The following table holds 15 point defects in crystals that contain lithium together with their distance to the site's neighbours and maximum gap near the Fermi level, all calculated by me with r2SCAN in the unnamed plane-wave code.

\begin{tabular}{lrrrr}
\hline
crystal & crystal structure & defect & mean distance to neighbours (Å) & max. gap near the Fermi level (eV) \\
\hline
LiTaO3 & R3c & V-doped, cell of 70 atoms & 1.92 & 3.1 \\
LiAuS & Fddd & Zn-doped, cell of 24 atoms & 2.38 & 1.7 \\
LiGe2N3 & Cmc2\_1 & O-doped, cell of 36 atoms & 1.87 & 3.0 \\
LiInTe2 & I-42d & Pb-doped, cell of 32 atoms & 3.12 & 1.0 \\
Li2TaNbO6 & R3 & Hf-doped, cell of 40 atoms & 2.07 & 3.9 \\
Li2NbBiO6 & R-3 & 25\% Sn & 2.07 & 1.9 \\
LiNbO2 & P6\_3/mmc & P-doped, cell of 32 atoms & 2.32 & 1.4 \\
Li7TaO6 & R3 & Se-doped, cell of 56 atoms & 2.38 & 3.9 \\
LiF & rock salt & S-doped, cell of 54 atoms & 2.26 & 6.9 \\
LiLa2FeO6 & R-3 & Rh-doped, cell of 40 atoms & 1.94 & 0.4 \\
LiCl & rock salt & Ag-doped, cell of 54 atoms & 2.69 & 5.1 \\
LiNbO3 & R-3 & Sn-doped, cell of 40 atoms & 2.07 & 4.1 \\
Li3Bi & Fm-3m & S-doped, cell of 32 atoms & 2.72 & 0.7 \\
Li2CrO4 & Cmcm & 12.5\% V & 1.71 & 2.6 \\
Sr3LiSbO6 & R-3c & Zn-doped, cell of 44 atoms & 2.28 & 3.7 \\
\hline
\end{tabular}

The maximum gap near the Fermi level ranges from 0.4 eV for Rh-doped LiLa2FeO6 up to 6.9 eV for S-doped LiF. Sorting the crystals by distance to the site's neighbours does not bring their maximum gap near the Fermi level into any recognisable order. Nearly the same distance to the site's neighbours does not mean the same maximum gap near the Fermi level here: V-doped LiTaO3 has 1.92 Å and 3.1 eV, Rh-doped LiLa2FeO6 has 1.94 Å and 0.4 eV.